Computed formation energy, density and lattice parameter a of selected crystals of space group P3m1 that contain phosphorus

Calculations with r2SCAN+D3(BJ)-ATM in the unnamed code were carried out for 14 crystals of space group P3m1 that contain phosphorus, and the resulting formation energy, density and lattice parameter a are collected below.

```json
[
  {"crystal": "AlBPN", "formation energy (eV/atom)": -0.89, "density (g/cm³)": 3.018, "a (Å)": 3.1519},
  {"crystal": "GaBPN", "formation energy (eV/atom)": -0.53, "density (g/cm³)": 4.454, "a (Å)": 3.1796},
  {"crystal": "InBPN", "formation energy (eV/atom)": -0.26, "density (g/cm³)": 5.144, "a (Å)": 3.3478},
  {"crystal": "Al3GaP2N2", "formation energy (eV/atom)": -0.66, "density (g/cm³)": 3.308, "a (Å)": 3.4762},
  {"crystal": "AlGa3P2N2", "formation energy (eV/atom)": -0.41, "density (g/cm³)": 4.394, "a (Å)": 3.5019},
  {"crystal": "TiPBr", "formation energy (eV/atom)": -1.04, "density (g/cm³)": 3.977, "a (Å)": 3.5403},
  {"crystal": "Al2InP2N", "formation energy (eV/atom)": -0.38, "density (g/cm³)": 3.677, "a (Å)": 3.6942},
  {"crystal": "Al3AsP2", "formation energy (eV/atom)": -0.68, "density (g/cm³)": 2.859, "a (Å)": 3.9067},
  {"crystal": "AlGa2As2P", "formation energy (eV/atom)": -0.52, "density (g/cm³)": 4.424, "a (Å)": 3.9470},
  {"crystal": "AlGaInP3", "formation energy (eV/atom)": -0.51, "density (g/cm³)": 3.849, "a (Å)": 3.9525},
  {"crystal": "Al2InAsP2", "formation energy (eV/atom)": -0.56, "density (g/cm³)": 3.720, "a (Å)": 4.0067},
  {"crystal": "Al2InSbP2", "formation energy (eV/atom)": -0.41, "density (g/cm³)": 3.943, "a (Å)": 4.1219},
  {"crystal": "In4AsP3", "formation energy (eV/atom)": -0.36, "density (g/cm³)": 4.983, "a (Å)": 4.1876},
  {"crystal": "In6As5P", "formation energy (eV/atom)": -0.37, "density (g/cm³)": 5.467, "a (Å)": 4.2797}
]
```

- Crystals with a higher density tend to have a higher formation energy as well, though not without exceptions.
- The tendency does not hold for GaBPN compared with Al2InP2N. With density values of 4.454 g/cm³ and 3.677 g/cm³, their formation energies are -0.53 eV/atom and -0.38 eV/atom, so the formation energy of GaBPN is lower.
- Although the density is almost equal for TiPBr and Al2InSbP2 (3.977 g/cm³ against 3.943 g/cm³), the formation energy differs clearly, at -1.04 eV/atom and -0.41 eV/atom.
- Each step down the group raises the density, as the series AlBPN 3.018 g/cm³, GaBPN 4.454 g/cm³, InBPN 5.144 g/cm³ shows.
- If the table is divided, the 9 crystals that contain aluminium give a mean density of 3.688 g/cm³, and the others give 4.805 g/cm³.